The table below lists the effective hole mass, formation energy and minimum direct gap of 10 crystals that contain yttrium, all calculated with PBE in CP2K 2026.2.

```json
[
  {"crystal": "YInN2 (I4_1/amd)", "hole mass (mₑ)": 0.63, "formation energy (eV/atom)": -0.74, "minimum direct gap (eV)": 1.25},
  {"crystal": "YAlGaN3 (Imm2)", "hole mass (mₑ)": 0.42, "formation energy (eV/atom)": -0.85, "minimum direct gap (eV)": 1.36},
  {"crystal": "Y2Si3As4O3 (P-42_1m)", "hole mass (mₑ)": 0.59, "formation energy (eV/atom)": -1.35, "minimum direct gap (eV)": 1.36},
  {"crystal": "CsYTi2O6 (P4/mmm)", "hole mass (mₑ)": 1.55, "formation energy (eV/atom)": -2.82, "minimum direct gap (eV)": 1.70},
  {"crystal": "YAlInN3 (P2_1)", "hole mass (mₑ)": 1.88, "formation energy (eV/atom)": -0.96, "minimum direct gap (eV)": 2.18},
  {"crystal": "YNbO4 (Cmmm)", "hole mass (mₑ)": 2.31, "formation energy (eV/atom)": -3.00, "minimum direct gap (eV)": 2.33},
  {"crystal": "YAl4N5 (I4/m)", "hole mass (mₑ)": 0.46, "formation energy (eV/atom)": -1.14, "minimum direct gap (eV)": 2.77},
  {"crystal": "Y3Si6N11 (P4bm)", "hole mass (mₑ)": 1.60, "formation energy (eV/atom)": -1.36, "minimum direct gap (eV)": 3.07},
  {"crystal": "La2LuYO6 (P2_1/c)", "hole mass (mₑ)": 1.08, "formation energy (eV/atom)": -3.44, "minimum direct gap (eV)": 4.76},
  {"crystal": "LuYSi2O7 (C2)", "hole mass (mₑ)": 2.51, "formation energy (eV/atom)": -3.17, "minimum direct gap (eV)": 4.78}
]
```

Of all the entries, YInN2 reaches the highest formation energy (-0.74 eV/atom), while La2LuYO6 has the lowest formation energy (-3.44 eV/atom). Crystals with a larger minimum direct gap mostly show a lower formation energy, although not every pair need follow this. One departure concerns YAl4N5 and CsYTi2O6. With 2.77 eV, YAl4N5 has a larger minimum direct gap than CsYTi2O6 with 1.70 eV, but its formation energy is higher: -1.14 eV/atom compared with -2.82 eV/atom. These results say nothing about whether every crystal here can be made. Some are known only from calculations.